The table lists the distance to the site's neighbours and change in volume per atom of 14 point defects in crystals that contain lead. All values were calculated with PET-OMat-S in UPET.

| crystal | crystal structure | defect | mean distance to neighbours (Å) | change in volume (%) |
|---|---|---|---|---|
| Pb2SeS | P4/mmm | 10% As | 3.014 | 1.139 |
| Ba2ZrPbO6 | Fm-3m | Rb-doped, cell of 40 atoms | 3.113 | 0.132 |
| CaHf2PbO6 | Imm2 | Sr-doped, cell of 40 atoms | 2.578 | 0.775 |
| PbS2 | Ibam | Al-doped, +1% biaxial strain in the (100) plane, cell of 24 atoms | 2.828 | 1.682 |
| PbSe | rock salt | Mo-doped, cell of 32 atoms | 2.743 | −1.735 |
| Sn4Pb2Se3S3 | Pm | 12.5% Sb | 2.942 | 0.120 |
| Ag2PbO2 | C2/c | 12.5% Mg | 1.913 | 0.296 |
| Pb3TeSeS | P3m1 | Ga-doped, cell of 24 atoms | 2.911 | −1.199 |
| Pb3TeSe2 | P-3m1 | 8.33% Ga, −1.5% biaxial strain in the (0001) plane | 3.018 | −1.189 |
| SnPb4S5 | R-3m | 6.67% Br | 3.207 | 2.383 |
| BaZr2PbO6 | Pmm2 | Al-doped, cell of 40 atoms | 1.836 | 0.498 |
| ZrFe2PbO6 | R3 | Ca-doped, cell of 40 atoms | 2.430 | −1.091 |
| GePb | zinc blende | 6.25% Bi | 2.837 | 0.486 |
| Pb6Te2Se3S | C2/m | 16.7% Cl | 3.259 | 0.994 |

Looking at the distance to the site's neighbours and the change in volume per atom together, we find no clear relation between them. The distance to the site's neighbours of Pb2SeS with 10% As (3.014 Å) is close to that of Pb3TeSe2 with 8.33% Ga (3.018 Å). The change in volume per atom is not close, though. It is 1.139 % for Pb2SeS with 10% As and −1.189 % for Pb3TeSe2 with 8.33% Ga.